Maximum gap near the Fermi level and maximum shift of a host atom of cadmium interstitials in crystals that contain oxygen

Calculation setup: PBEsol, code VASP 6.6.1. The table gives maximum gap near the Fermi level and maximum shift of a host atom for 6 cadmium interstitials in crystals that contain oxygen.

```
crystal	crystal structure	defect	max. gap near the Fermi level (eV)	max. shift of a host atom (Å)
ZnCdGe2O6	R3	Cd interstitial, cell of 41 atoms	1.284	0.4
Mg4ZnCdO6	Cm	Cd interstitial, cell of 37 atoms	1.024	2.1
Mg2ZnCdO4	Pm	Cd interstitial, cell of 33 atoms	0.784	1.7
ScInCdO4	R3m	Cd interstitial, cell of 29 atoms	0.740	0.2
ZnIn4CdO8	F-43m	Cd interstitial, cell of 29 atoms	0.521	1.7
In2CdO4	spinel	Cd interstitial, cell of 29 atoms	0.370	1.7
```

The largest maximum gap near the Fermi level in the table belongs to the Cd interstitial in ZnCdGe2O6 (1.284 eV), the smallest to the Cd interstitial in In2CdO4 (0.370 eV). There is no discernible trend of maximum gap near the Fermi level with maximum shift of a host atom among these entries. Mean maximum gap near the Fermi level: 0.544 eV for the 3 crystals that contain indium, 1.031 eV for the remaining ones.